This table covers 11 crystals of space group Pm-3m that contain selenium. Their elastic constant C12, lattice parameter a and elastic constant C44 were calculated with PET-OMat-S using UPET 0.3.1.

| crystal | C12 (GPa) | a (Å) | C44 (GPa) |
|---|---|---|---|
| Zn4TeSe3 | 29.69 | 5.50 | 25 |
| Ge4SeS3 | 10.27 | 5.51 | 19 |
| Sn3PbSe4 | 12.07 | 6.10 | 12 |
| Cd3PbSe4 | 29.17 | 5.88 | 22 |
| K8SeS3 | 9.54 | 7.54 | 7 |
| Sr4TeSe3 | 14.36 | 6.42 | 19 |
| Ag8SeS3 | 71.26 | 6.29 | 4 |
| ZnIn3Se3S | 35.48 | 5.74 | 22 |
| Sc4Se3S | 30.13 | 5.42 | 16 |
| SrCd3Se4 | 29.09 | 5.92 | 22 |
| Ca3SeC | 12.03 | 4.95 | 35 |

In most cases, a crystal whose elastic constant C44 is higher has a smaller lattice parameter a. Compared with Sc4Se3S, Cd3PbSe4 has a higher elastic constant C44, 22 GPa against 16 GPa. Even so, its lattice parameter a of 5.88 Å is larger than that of Sc4Se3S, 5.42 Å.